## Crystals that contain zirconium: mean nearest-neighbour distance and density

Calculations with MACE-MPA-0+D3(BJ) in MACE 0.3.16 provided the mean nearest-neighbour distance and density of the 17 crystals that contain zirconium in the table. The column of mean atomic masses follows from the formulas and requires no calculation of the crystals.

```
crystal	structure	mean nearest-neighbour distance (Å)	density (g/cm³)	mean atomic mass (u)
ZrTiO4	P-4m2	1.9944	5.2	33.85
ZrSi2Ge4SnO16	Cm	1.8695	5.7	33.86
CaZrO3	R-3	2.1124	4.3	35.86
Zr2HfTiO8	I-4	1.9802	6.6	44.73
ZrTeO4	Cmmm	2.1369	5.7	47.14
Ca2ZrPbO6	P4/mmm	2.2472	5.4	47.46
Zr3HfO8	Cmmm	2.1015	6.2	48.35
Zr3HfO8	Cm	2.0154	5.3	48.35
Ba3ZrTi2O9	Cmmm	2.1643	6.0	49.53
ZrHf2SiO8	I-4	1.8881	7.8	50.36
LaZrNO2	Pmma	2.1448	6.4	55.23
ZrHfO4	Cmmm	2.0935	7.2	55.62
Ba2ZrSnO6	Fm-3m	2.2636	6.5	58.06
ZrSn3S8	C2/m	2.5707	4.4	58.65
Ba4Zr3HfO12	Im-3m	2.2790	6.6	59.67
ZrHfS4	Pc	2.5022	5.7	66.33
ZrHfS4	P2/m	2.5396	5.1	66.33
```

With some exceptions, the crystals with a higher mean atomic mass are also those with a larger mean nearest-neighbour distance. Although the mean atomic mass of ZrHf2SiO8 (50.36 u) is higher than that of CaZrO3 (35.86 u), the mean nearest-neighbour distance of ZrHf2SiO8 (1.8881 Å) is smaller than that of CaZrO3 (2.1124 Å). Of the crystals in the table, ZrSn3S8 has the largest mean nearest-neighbour distance (2.5707 Å) and ZrSi2Ge4SnO16 the smallest mean nearest-neighbour distance (1.8695 Å).